## Results for crystals of space group Pmn2_1 that contain oxygen: density and lattice parameter a

The table lists the density and lattice parameter a of 7 crystals of space group Pmn2_1 that contain oxygen, calculated with rev-vdW-DF2 in VASP. The mean atomic mass is not a calculated result but follows from the chemical formula.

| crystal | mean atomic mass (u) | density (g/cm³) | a (Å) |
|---|---|---|---|
| PbO | 111.6 | 9.7 | 3.53 |
| SnPbO2 | 89.5 | 7.8 | 3.47 |
| SnO | 67.4 | 5.9 | 3.37 |
| CdSnO2 | 65.8 | 6.9 | 3.29 |
| GeSnO2 | 55.8 | 5.1 | 3.24 |
| WMoO6 | 47.0 | 6.1 | 3.74 |
| MoSO6 | 28.0 | 3.4 | 3.08 |

WMoO6 has the largest lattice parameter a in the table at 3.74 Å, while MoSO6 has the smallest at 3.08 Å. Crystals with a larger lattice parameter a tend to have a higher density as well. Compared with SnPbO2, WMoO6 has a larger lattice parameter a, 3.74 Å against 3.47 Å, and nevertheless a lower density, 6.1 g/cm³ against 7.8 g/cm³.